# Data set of crystals of two elements: electron mean free path at 300 K, mean nearest-neighbour distance, electron–phonon coupling constant and phonon-limited resistivity at 300 K

The table below gives electron mean free path at 300 K, mean nearest-neighbour distance, electron–phonon coupling constant and phonon-limited resistivity at 300 K for 12 crystals of two elements, calculated with PBEsol using the unnamed plane-wave code.

| crystal | structure | electron mean free path at 300 K (nm) | mean nearest-neighbour distance (Å) | electron–phonon coupling λ | resistivity from phonons at 300 K (μΩ cm) |
|---|---|---|---|---|---|
| Sc3In | Cu3Au type | 2.0 | 3.15 | 0.86 | 73.8 |
| LiMg | Cmme | 16.6 | 2.91 | 0.30 | 6.5 |
| AgAu3 | P-3m1 | 33.4 | 2.86 | 0.17 | 2.8 |
| Hf2Pd | I4/mmm | 8.8 | 2.85 | 0.33 | 15.8 |
| AuPt3 | I4/mmm | 7.7 | 2.79 | 0.41 | 12.1 |
| Ti3Al | Pmmn | 2.3 | 2.77 | 0.48 | 85.8 |
| Al5Mo | R32 | 11.3 | 2.71 | 0.31 | 19.4 |
| TiW4 | R-3m | 22.0 | 2.70 | 0.16 | 5.7 |
| TaRe2 | CdI2 type | 4.8 | 2.70 | 0.81 | 13.8 |
| ReW | CsCl type | 2.5 | 2.70 | 1.46 | 22.3 |
| IrSn | NiAs type | 12.1 | 2.69 | 0.34 | 9.6 |
| WB | Cmcm | 6.0 | 2.09 | 0.67 | 13.3 |

Of the crystals listed, ReW has the largest electron–phonon coupling constant (1.46) and TiW4 the smallest (0.16). As a rule, the electron–phonon coupling constant is smaller where the electron mean free path at 300 K is longer. This is a tendency, not a strict law. TaRe2 and Ti3Al are an example where the tendency fails: the electron mean free path at 300 K of TaRe2 is longer (4.8 nm against 2.3 nm), and still its electron–phonon coupling constant, 0.81, is larger than the 0.48 found for Ti3Al.